## Films with (110) faces and their computed band gap and electron affinity

For 12 films with (110) faces, the following table gives the band gap and electron affinity. These values come from calculations with RPBE, carried out in SIESTA. It should be kept in mind that the geometries come from a prior relaxation with PBEsol.

| crystal | crystal structure | film | band gap (eV) | electron affinity (eV) |
|---|---|---|---|---|
| TiO2(110) | C2/m | 7.1 Å | 2.843 | 4.3 |
| ScN(110) | rock salt | 6.3 Å | 0.941 | 2.0 |
| ZrHfO4(110) | I4_1/a | 3.6 Å | 3.732 | 2.1 |
| SiO2(110) | – | 9 Å, O at the surface | 3.427 | 4.2 |
| ScPO4(110) | I4_1/amd | 4.7 Å | 4.128 | 3.5 |
| BN(110) | zinc blende | 19.1 Å | 2.569 | 4.0 |
| YSc2N3(110) | I4/mmm | 4.6 Å | 0.375 | 2.1 |
| ReMoTe2S2(110) | Imm2 | 10.0 Å | 0.199 | 4.3 |
| CuBr(110) | zinc blende | 4.0 Å | 2.098 | 2.5 |
| AlN(110) | zinc blende | 7.7 Å | 2.458 | 2.9 |
| BaZnF4(110) | Cmc2_1 | 8.0 Å | 5.316 | 0.7 |
| Si3Ge2(110) | C2/m | 7.7 Å, H-capped | 1.605 | 3.2 |

The band gap does not appear to follow the electron affinity in any clear way for these crystals.